**Calculated density and volume per atom of crystals of three elements**

Listed here are 10 crystals of three elements together with their density and volume per atom, which were computed with r2SCAN using the unnamed plane-wave code.

| crystal | density (g/cm³) | volume per atom (Å³) |
|---|---|---|
| ZrHfO4 (R-3m) | 8.48 | 10.9 |
| ThIr3B2 (P6/mmm) | 16.50 | 13.9 |
| NiIrSi4 (R-3m) | 7.09 | 14.2 |
| AlIn3N4 (Cm) | 6.26 | 14.2 |
| ZnGaAu (P-62m) | 10.98 | 16.7 |
| In2CdAg5 (I4/mmm) | 9.71 | 18.8 |
| AlInAs2 (Pmc2_1) | 4.75 | 25.5 |
| CaMgSe2 (C2/m) | 3.30 | 28.0 |
| Sb2Te2S (P2_1/m) | 5.42 | 32.5 |
| Zr4Se7S (C2) | 3.90 | 33.7 |

There is a general tendency for the volume per atom to be smaller in crystals whose density is higher. In2CdAg5 and AlIn3N4 go against this: In2CdAg5 has the higher density of the two (9.71 g/cm³ against 6.26 g/cm³), yet its volume per atom is larger (18.8 Å³ against 14.2 Å³). Density is the mean atomic mass over the volume per atom, so In2CdAg5 can be denser than AlIn3N4 while having the larger volume per atom only if its atoms are heavier. They are, averaging 110 u against 53 u. The volume per atom is largest for Zr4Se7S, at 33.7 Å³, and smallest for ZrHfO4, at 10.9 Å³.